Listed below are 13 films with (11-20) faces together with their work function and net spin moment per atom, each obtained from a PBEsol calculation in GPAW.

```
crystal          crystal structure   film  work function (eV)  net moment per atom (μB)
HfVN2(11-20)                 P-6m2  3.6 Å                2.77                       0.4
CaMn2P2(11-20)               P-3m1  3.7 Å                3.80                       1.2
CaMn2Sb2(11-20)              P-3m1  4.2 Å                3.99                       1.5
VSe(11-20)               NiAs type  3.6 Å                4.48                       1.1
Al2CoCu3(11-20)               R-3m  5.8 Å                4.50                       0.2
CoNiCu(11-20)                 P3m1  4.9 Å                4.54                       0.8
CoRh(11-20)                   R-3m  9.1 Å                4.58                       1.2
NiPd(11-20)                   R-3m  8.0 Å                4.78                       0.6
MnSiSb2(11-20)                P3m1  6.0 Å                4.79                       0.9
FePt(11-20)                   R-3m  8.1 Å                4.84                       1.7
NiPt(11-20)                   R-3m  6.7 Å                4.88                       0.5
Co3Ge2(11-20)                P-6m2  7.8 Å                4.92                       0.5
CoNiPt(11-20)                 P3m1  3.9 Å                4.94                       1.1
```

Of the crystals listed, FePt(11-20) has the largest net spin moment per atom, at 1.7 μB, and Al2CoCu3(11-20) the smallest net spin moment per atom, at 0.2 μB. There is no evident trend linking the net spin moment per atom to the work function across these entries. Splitting the table, the 3 entries that contain manganese average 1.2 μB in net spin moment per atom, compared with 0.8 μB for the others.